Below are calculated values of the density and volume per atom for 18 crystals of three elements. The method throughout was HSE06, run in the unnamed code. The mean atomic mass given in the table is simply taken from the formula of each crystal.

```json
[
  {"crystal": "Al4SbP3", "structure": "P-4m2", "mean atomic mass (u)": 40.3, "density (g/cm³)": 2.972, "volume per atom (Å³)": 22.53},
  {"crystal": "Al3As2N", "structure": "P3m1", "mean atomic mass (u)": 40.8, "density (g/cm³)": 3.694, "volume per atom (Å³)": 18.34},
  {"crystal": "Ca2AsI", "structure": "R-3m", "mean atomic mass (u)": 70.5, "density (g/cm³)": 3.764, "volume per atom (Å³)": 31.10},
  {"crystal": "Al3As2N", "structure": "Imm2", "mean atomic mass (u)": 40.8, "density (g/cm³)": 3.810, "volume per atom (Å³)": 17.78},
  {"crystal": "BaHCl", "structure": "P4/nmm", "mean atomic mass (u)": 57.9, "density (g/cm³)": 4.124, "volume per atom (Å³)": 23.32},
  {"crystal": "Al2InAs3", "structure": "Imm2", "mean atomic mass (u)": 65.6, "density (g/cm³)": 4.436, "volume per atom (Å³)": 24.55},
  {"crystal": "NaScTe2", "structure": "P4/mmm", "mean atomic mass (u)": 80.8, "density (g/cm³)": 4.897, "volume per atom (Å³)": 27.39},
  {"crystal": "Ba2SeO", "structure": "P4/mmm", "mean atomic mass (u)": 92.4, "density (g/cm³)": 5.082, "volume per atom (Å³)": 30.19},
  {"crystal": "GaBAs2", "structure": "I-42d", "mean atomic mass (u)": 57.6, "density (g/cm³)": 5.396, "volume per atom (Å³)": 17.73},
  {"crystal": "CdGeAs2", "structure": "I-42d", "mean atomic mass (u)": 83.7, "density (g/cm³)": 5.495, "volume per atom (Å³)": 25.30},
  {"crystal": "Cd2TeSe", "structure": "P-4m2", "mean atomic mass (u)": 107.8, "density (g/cm³)": 5.592, "volume per atom (Å³)": 32.02},
  {"crystal": "Ga2AsP", "structure": "P4/mmm", "mean atomic mass (u)": 61.3, "density (g/cm³)": 5.692, "volume per atom (Å³)": 17.89},
  {"crystal": "MgHgSe2", "structure": "P-4m2", "mean atomic mass (u)": 95.7, "density (g/cm³)": 5.707, "volume per atom (Å³)": 27.85},
  {"crystal": "Sn2TeS", "structure": "P4/mmm", "mean atomic mass (u)": 99.3, "density (g/cm³)": 5.740, "volume per atom (Å³)": 28.72},
  {"crystal": "CdHgS2", "structure": "P-4m2", "mean atomic mass (u)": 94.3, "density (g/cm³)": 6.088, "volume per atom (Å³)": 25.71},
  {"crystal": "BaZrO3", "structure": "cubic perovskite", "mean atomic mass (u)": 55.3, "density (g/cm³)": 6.237, "volume per atom (Å³)": 14.73},
  {"crystal": "AgRuSe2", "structure": "I-42d", "mean atomic mass (u)": 91.7, "density (g/cm³)": 6.481, "volume per atom (Å³)": 23.50},
  {"crystal": "CdHg3Se4", "structure": "P-43m", "mean atomic mass (u)": 128.8, "density (g/cm³)": 7.275, "volume per atom (Å³)": 29.39}
]
```

Taken across the table, the crystals with the higher mean atomic mass mostly show the larger volume per atom too. It does not hold for CdHgS2 against Ca2AsI: mean atomic mass 94.3 u against 70.5 u, but volume per atom 25.71 Å³ against 31.10 Å³, so the volume per atom of CdHgS2 is smaller. Taking only the 3 crystals that contain tellurium gives a mean volume per atom of 29.38 Å³. The rest of the table gives 23.33 Å³. Of the crystals listed, Cd2TeSe has the largest volume per atom, at 32.02 Å³, whilst BaZrO3 has the smallest, at 14.73 Å³.